### Crystals of space group C222 that contain oxygen, calculated lattice parameter b and lattice parameter a

Listed below are 9 crystals of space group C222 that contain oxygen together with their lattice parameter b and lattice parameter a. All values were calculated with PW91 using SIESTA 5.4.2.

```
crystal,b (Å),a (Å)
Si2GeO6,9.04,5.19
TiSi3O8,8.85,5.10
Ti3SiO8,9.45,5.28
Si2CO6,8.22,4.90
ZrSi2O6,9.94,5.24
TiSi2O6,9.47,5.19
TiC2O6,9.05,4.29
GeC2O6,8.25,4.53
Si2SnO6,9.51,5.29
```

When the crystals are compared by lattice parameter a, those with the larger values are mostly found to have a larger lattice parameter b too. An exception is found for TiSi3O8 and TiC2O6: the lattice parameter a of TiSi3O8 is larger (5.10 Å against 4.29 Å), yet its lattice parameter b is smaller (8.85 Å against 9.05 Å). The lattice parameter a of Si2SnO6, 5.29 Å, is the largest value in the table. At the other end, 4.29 Å is obtained for TiC2O6.